Below are 12 silicon vacancies. Their defect formation energy and outward shift of the neighbours come from calculations with PET-OMat-S in UPET.

```
crystal    crystal structure                                                                   defect  defect formation energy (eV)  mean outward shift of neighbours (Å)
W2MoSi6                 Fmmm                Si vacancy (next to 3 Mo, 5 Si and 2 W), cell of 26 atoms                         2.248                                   0.0
CoNiSi4                 R-3m                               Si vacancy (4-fold site), cell of 23 atoms                         1.788                                   0.0
Si3Ge5                   R3m                               Si vacancy (site 2 of 3), cell of 31 atoms                         2.367                                  -0.1
GdPdRuSi2              I-4m2                                             Si vacancy, cell of 24 atoms                         3.013                                   0.0
VWMo2Si8               I-4m2           Si vacancy (next to 2 Mo, 5 Si, 2 V and 1 W), cell of 23 atoms                         2.705                                   0.0
Si2PbC3                 P3m1                               Si vacancy (site 1 of 4), cell of 35 atoms                         1.858                                  -0.8
Si11Ge5                   Pm                              Si vacancy (site 1 of 11), cell of 31 atoms                         2.527                                  -0.2
CoAuSi2               Pmn2_1                               Si vacancy (site 2 of 2), cell of 31 atoms                        -0.005                                   0.0
ZrSi                    Cmcm                                             Si vacancy, cell of 23 atoms                         2.456                                   0.0
Al2Si              CdI2 type                                             Si vacancy, cell of 26 atoms                        -0.009                                  -0.1
Si7C                   P-4m2                               Si vacancy (site 1 of 4), cell of 31 atoms                         3.046                                  -0.3
SiGe                  Cmc2_1  Si vacancy, +2.4% biaxial strain in the (10-10) plane, cell of 31 atoms                         2.786                                  -0.1
```

Looking at the outward shift of the neighbours and the defect formation energy together, we find no clear relation between them. The defect formation energy is highest for the Si vacancy in Si7C, at 3.046 eV. It is lowest for the Si vacancy in Al2Si, at -0.009 eV.

The defect energies are for neutral defects. Atoms are exchanged with the pure elements.